The table lists the ionisation energy and band gap of 17 films that contain aluminium. All values were calculated with HSE06 in VASP. Structures were relaxed beforehand with r2SCAN.

```
crystal             crystal structure    film  ionisation energy (eV)  band gap (eV)
NbAlO4(010)                      Pbcn  11.3 Å                     7.9          4.260
AlAs(110)                 zinc blende   4.0 Å                     6.2          2.747
Sc3AlN4(11-20)                   R-3m   7.7 Å                     3.9          1.276
Al3GaIn2As3P3(010)                 Cm   6.1 Å                     5.7          1.191
AlSb(110)                 zinc blende   6.5 Å                     5.4          0.645
Al4GaAsP4(11-20)                  R3m   7.8 Å                     6.1          2.038
AlGeP(11-20)                     P3m1   7.8 Å                     5.5          1.070
Al2SbAs(11-20)                   P3m1   6.3 Å                     5.6          1.261
Al3SbAs2(11-20)                  P3m1   4.1 Å                     6.0          2.525
Al4GaSb5(100)                    Imm2   4.4 Å                     5.6          2.042
AlBN2(010)                     Pmc2_1   5.0 Å                     6.9          3.382
AlN(110)                  zinc blende   9.3 Å                     6.5          3.896
Sc2AlIn3N6(010)                  C2/m  14.4 Å                     4.3          1.238
Al3Sb2As(010)                    Imm2   6.4 Å                     5.6          0.823
Al2GaInSb4(010)                    Cm   4.4 Å                     5.4          1.834
Al2Ga3Sb5(100)                   Imm2   6.5 Å                     5.1          0.609
AlInP2(100)                    Pmn2_1   8.0 Å                     6.1          2.669
```

Of all entries, NbAlO4(010) shows the highest ionisation energy (7.9 eV). The lowest ionisation energy belongs to Sc3AlN4(11-20) (3.9 eV). Where the band gap is larger, the ionisation energy is mostly higher too. Sc3AlN4(11-20) and Al3Sb2As(010) do not fit the tendency. The band gap is 1.276 eV for Sc3AlN4(11-20) and 0.823 eV for Al3Sb2As(010). The ionisation energy is 3.9 eV for Sc3AlN4(11-20) and 5.6 eV for Al3Sb2As(010), so the ionisation energy of Sc3AlN4(11-20) is lower. One more exception comes from Al2GaInSb4(010) and Al3GaIn2As3P3(010). Although the band gap of Al2GaInSb4(010) is larger at 1.834 eV, compared with 1.191 eV for Al3GaIn2As3P3(010), the ionisation energy of Al2GaInSb4(010) is lower at 5.4 eV, compared with 5.7 eV for Al3GaIn2As3P3(010). A similar band gap does not mean a similar ionisation energy. Sc3AlN4(11-20) has 1.276 eV and 3.9 eV, while Al2SbAs(11-20) has 1.261 eV and 5.6 eV.